# Calculated minimum direct gaps for crystals of three elements

This table gives calculated values of the minimum direct gaps for 8 crystals of three elements, obtained with vdW-DF in SIESTA. The structures were not relaxed with the method used here but were obtained earlier with PBEsol. The mean atomic masses are determined by the formulas, not by the calculations.

```
crystal,mean atomic mass (u),minimum direct gap (eV)
Mg2FeH6 (Fm-3m),12.3,2.058
B2PN (R3m),16.7,1.714
Na3LiS4 (P-6m2),25.5,1.337
SiGeO4 (P2_1),27.5,4.334
ZrTiO4 (P-4m2),33.8,2.482
ZrTiS4 (P-4m2),44.6,0.386
ScInN2 (Pna2_1),46.9,2.483
ZrTiSe4 (P-4m2),75.8,0.219
```

SiGeO4 has the largest minimum direct gap in the table (4.334 eV). The smallest minimum direct gap is found for ZrTiSe4 (0.219 eV). Sorted by mean atomic mass, the crystals show no systematic order in minimum direct gap. The members of the series ZrTiO4 2.482 eV, ZrTiS4 0.386 eV, ZrTiSe4 0.219 eV differ in a single element, taken from successive periods of one group. The minimum direct gap drops from each member to the next. Averaged over the 3 crystals that contain zirconium, the minimum direct gap is 1.029 eV, compared with 2.385 eV for the rest.